# Band gap, mean nearest-neighbour distance and density of crystals that contain cadmium

We calculate the band gap, mean nearest-neighbour distance and density of 7 crystals that contain cadmium with r2SCAN, running VASP 6.6.1, and collect the results in this table. The formula alone fixes the mean atomic mass, so this column is not a calculated result.

```
crystal,structure,mean atomic mass (u),band gap (eV),mean nearest-neighbour distance (Å),density (g/cm³)
Cd3HgTe4,P-43m,131.0,0.7,2.84,6.2
La2YCd3,P-3m1,117.3,0.0,3.29,6.7
Cd2Cu3AgI8,C2,109.9,1.7,2.66,5.3
ZnCdTe2,I-42d,108.2,1.4,2.70,5.7
CdAg2SnTe2Se2,Fmm2,107.5,0.0,2.67,5.8
MgCd5As4,P-42m,88.6,0.0,2.73,5.8
GaIn3Cd2S8,C2,64.0,1.4,2.40,4.2
```

Crystals with a higher density mostly have a larger mean nearest-neighbour distance as well. CdAg2SnTe2Se2 and ZnCdTe2 run against this tendency: CdAg2SnTe2Se2 has the higher density (5.8 g/cm³ against 5.7 g/cm³), yet its mean nearest-neighbour distance is smaller (2.67 Å against 2.70 Å). The mean nearest-neighbour distance ranges from 2.40 Å for GaIn3Cd2S8 to 3.29 Å for La2YCd3. Some of these crystals exist only on paper, and the calculations do not show whether all of them can be made.